**Crystals that contain gold and their volume per atom and maximum zone-centre phonon frequency without LO shift**

The following table gives the volume per atom and maximum zone-centre phonon frequency without LO shift of 6 crystals that contain gold, as calculated with r2SCAN in the unnamed code. Unlike the other columns, the mean atomic mass was derived from the formula of each crystal rather than calculated.

```
crystal      structure  volume per atom (Å³)  mean atomic mass (u)  max. phonon at Γ, no LO shift (cm⁻¹)
AlInAu6         P4/mmm                  17.6                165.45                                186.44
BaAu5           P6/mmm                  23.3                187.03                                138.53
Au3Pt       Cu3Au type                  16.9                196.50                                153.65
AuP2            P2_1/c                  19.2                 86.31                                451.39
AuSn         NiAs type                  23.0                157.84                                155.57
CuAuPd4Sn2        Pmmm                  16.2                115.45                                192.72
```

On the whole, the mean atomic mass decreased as the maximum zone-centre phonon frequency without LO shift increased, so that crystals with a higher maximum zone-centre phonon frequency without LO shift mostly had a lower mean atomic mass. An exception to this tendency was AlInAu6: its maximum zone-centre phonon frequency without LO shift was higher than that of AuSn (186.44 cm⁻¹ against 155.57 cm⁻¹), yet its mean atomic mass was higher (165.45 u against 157.84 u). The maximum zone-centre phonon frequency without LO shift ranged from 138.53 cm⁻¹ for BaAu5 to 451.39 cm⁻¹ for AuP2.